## Calculated lattice parameter a, formation energy and density of crystals of space group P-43m that contain phosphorus

We calculated the lattice parameter a, formation energy and density of 6 crystals of space group P-43m that contain phosphorus with rSCAN in VASP. The results are collected in the table. Mean atomic masses are obtained from the chemical formula, not from the calculations.

```
crystal,a (Å),mean atomic mass (u),formation energy (eV/atom),density (g/cm³)
LiPF4,4.28,18.98,-2.15,2.4
Al3GaP4,5.46,34.32,-0.70,2.8
GaB3P4,4.77,28.26,-0.27,3.4
InB3P4,4.91,33.89,0.00,3.8
GaIn3P4,5.79,67.26,-0.39,4.6
In3BP4,5.56,59.90,-0.17,4.6
```

Of the crystals listed, InB3P4 has the highest formation energy (0.00 eV/atom) and LiPF4 the lowest (-2.15 eV/atom). In general, the formation energy is higher where the density is higher. GaIn3P4 and InB3P4 run against this tendency. The density is 4.6 g/cm³ for GaIn3P4 and 3.8 g/cm³ for InB3P4, but the formation energy of GaIn3P4, -0.39 eV/atom, is lower than that of InB3P4, 0.00 eV/atom. A mean formation energy of -0.15 eV/atom is found for the 3 crystals that contain boron, against -1.08 eV/atom for the remaining ones.